The table below lists the bulk modulus and Young's modulus of 12 crystals that contain antimony, all calculated at the MACE-MPA-0 level with MACE 0.3.16.

| crystal | bulk modulus (GPa) | Young's modulus (GPa) |
|---|---|---|
| K5Sr2Sb3 (I4/mmm) | 16.09 | 24 |
| GaIn3Sb4 (Amm2) | 42.82 | 50 |
| Ga2InSb3 (C222_1) | 46.36 | 59 |
| Al2In2Sb3As (Cmm2) | 48.23 | 56 |
| Al6Sb5As (Cm) | 54.82 | 67 |
| Ga4Sb2AsP (Pm) | 55.83 | 76 |
| LaCeAu2Bi2Sb2 (Pmm2) | 60.40 | 71 |
| Al2Ga4Sb3P3 (Cm) | 67.00 | 86 |
| Al3SbAs2 (I-4m2) | 67.31 | 77 |
| InCu2Sb (Pmma) | 68.97 | 63 |
| Pd3Rh3Bi5Sb (Cm) | 95.94 | 83 |
| PbSb2O6 (R-3m) | 102.14 | 152 |

There is a general tendency for the bulk modulus to be higher in those crystals whose Young's modulus is higher. Compare Ga4Sb2AsP with InCu2Sb. With 76 GPa against 63 GPa, Ga4Sb2AsP has a higher Young's modulus, yet its bulk modulus of 55.83 GPa is lower than the 68.97 GPa of InCu2Sb. Of the crystals in the table, PbSb2O6 has the highest bulk modulus, at 102.14 GPa, and K5Sr2Sb3 the lowest, at 16.09 GPa.